Crystals with the zinc-blende structure: Debye temperature, lattice parameter a, formation energy and bulk modulus

Using UPET and PET-MAD-S 1.6, I worked out the Debye temperature, lattice parameter a, formation energy and bulk modulus of 14 crystals with the zinc-blende structure. The results are gathered in the table.

```json
[
  {"crystal": "BN", "elastic Debye temperature (K)": 1853, "a (Å)": 3.60, "formation energy (eV/atom)": -1.363, "bulk modulus (GPa)": 363.0},
  {"crystal": "InN", "elastic Debye temperature (K)": 372, "a (Å)": 5.00, "formation energy (eV/atom)": -0.113, "bulk modulus (GPa)": 138.6},
  {"crystal": "CdSe", "elastic Debye temperature (K)": 182, "a (Å)": 6.13, "formation energy (eV/atom)": -0.764, "bulk modulus (GPa)": 48.0},
  {"crystal": "BeSe", "elastic Debye temperature (K)": 462, "a (Å)": 5.16, "formation energy (eV/atom)": -0.938, "bulk modulus (GPa)": 76.7},
  {"crystal": "InP", "elastic Debye temperature (K)": 284, "a (Å)": 5.90, "formation energy (eV/atom)": -0.374, "bulk modulus (GPa)": 64.5},
  {"crystal": "GaAs", "elastic Debye temperature (K)": 324, "a (Å)": 5.67, "formation energy (eV/atom)": -0.443, "bulk modulus (GPa)": 62.8},
  {"crystal": "YP", "elastic Debye temperature (K)": 137, "a (Å)": 6.29, "formation energy (eV/atom)": -1.337, "bulk modulus (GPa)": 57.6},
  {"crystal": "HgS", "elastic Debye temperature (K)": 143, "a (Å)": 5.94, "formation energy (eV/atom)": -0.227, "bulk modulus (GPa)": 53.7},
  {"crystal": "CdS", "elastic Debye temperature (K)": 200, "a (Å)": 5.88, "formation energy (eV/atom)": -0.827, "bulk modulus (GPa)": 60.5},
  {"crystal": "CuSe", "elastic Debye temperature (K)": 210, "a (Å)": 5.43, "formation energy (eV/atom)": -0.202, "bulk modulus (GPa)": 81.0},
  {"crystal": "SnC", "elastic Debye temperature (K)": 464, "a (Å)": 5.05, "formation energy (eV/atom)": 0.730, "bulk modulus (GPa)": 133.9},
  {"crystal": "AlSb", "elastic Debye temperature (K)": 270, "a (Å)": 6.18, "formation energy (eV/atom)": -0.264, "bulk modulus (GPa)": 51.0},
  {"crystal": "GeSn", "elastic Debye temperature (K)": 210, "a (Å)": 6.15, "formation energy (eV/atom)": 0.021, "bulk modulus (GPa)": 49.3},
  {"crystal": "InBi", "elastic Debye temperature (K)": 152, "a (Å)": 6.75, "formation energy (eV/atom)": -0.096, "bulk modulus (GPa)": 33.8}
]
```

Of all the crystals in the table, BN has the highest bulk modulus, 363.0 GPa. The lowest bulk modulus, 33.8 GPa, belongs to InBi. I see a general tendency for the lattice parameter a to be smaller when the bulk modulus is higher. It is a tendency, not a law. The tendency does not hold for YP compared with CdSe. Although the bulk modulus of YP is higher (57.6 GPa against 48.0 GPa), its lattice parameter a, 6.29 Å, is larger than the 6.13 Å of CdSe.